For each of 15 films with (100) faces that contain phosphorus, the surface energy, band gap, mean nearest-neighbour distance and electron affinity given in the table were obtained from PBE calculations carried out with VASP 6.6.1.

| crystal | crystal structure | film | surface energy (J/m²) | band gap (eV) | mean nearest-neighbour distance (Å) | electron affinity (eV) |
|---|---|---|---|---|---|---|
| Ga5SbP4(100) | Imm2 | 6.0 Å | 0.669 | 0.440 | 2.398 | 4.8 |
| In3AsP2(100) | I-4m2 | 8.5 Å | 0.520 | 1.012 | 2.575 | 4.1 |
| Ga2InAsP2(100) | Imm2 | 6.1 Å | 0.628 | 0.521 | 2.420 | 4.6 |
| AlGa2SbP2(100) | I-4m2 | 8.1 Å | 0.601 | 0.666 | 2.415 | 4.1 |
| AlGa4P5(100) | Imm2 | 5.8 Å | 0.832 | 0.524 | 2.359 | 5.0 |
| AlIn4P5(100) | Imm2 | 4.1 Å | 0.503 | 1.911 | 2.436 | 3.6 |
| GaIn4As3P2(100) | Imm2 | 6.4 Å | 0.551 | 0.458 | 2.573 | 4.5 |
| GaInP2(100) | Pmn2_1 | 6.1 Å | 0.579 | 1.195 | 2.405 | 4.3 |
| KLi2PS4(100) | I-42m | 6.5 Å | 0.210 | 2.743 | 2.278 | 2.9 |
| Al3AsP2(100) | Pmn2_1 | 7.9 Å | 0.806 | 1.336 | 2.367 | 4.3 |
| Ga2In3As2P3(100) | Imm2 | 4.1 Å | 0.428 | 1.207 | 2.450 | 3.9 |
| Ga3In2P5(100) | Imm2 | 6.0 Å | 0.691 | 0.690 | 2.403 | 4.7 |
| Al4GaP5(100) | I-4m2 | 5.8 Å | 0.922 | 0.468 | 2.355 | 5.1 |
| Ga3Sb2P(100) | I-4m2 | 4.2 Å | 0.383 | 0.594 | 2.491 | 4.1 |
| Al2InAs2P(100) | Imm2 | 6.1 Å | 0.700 | 0.452 | 2.462 | 4.8 |

- Al4GaP5(100) shows the highest surface energy in the set, 0.922 J/m², while the lowest surface energy, 0.210 J/m², is found for KLi2PS4(100).
- For most pairs of crystals in the table, the one with the larger electron affinity also has the higher surface energy.
- An exception is Ga5SbP4(100). Its electron affinity (4.8 eV) is larger than that of Al3AsP2(100) (4.3 eV), yet its surface energy, 0.669 J/m², is lower than the 0.806 J/m² of Al3AsP2(100).
- Another departure is seen for GaIn4As3P2(100) relative to AlGa2SbP2(100), where a larger electron affinity of 4.5 eV, against 4.1 eV, is accompanied by a surface energy that is lower (0.551 J/m² as opposed to 0.601 J/m² for AlGa2SbP2(100)).
- Averaged over the 6 crystals that contain aluminium, the surface energy is 0.727 J/m². The remaining crystals average 0.518 J/m².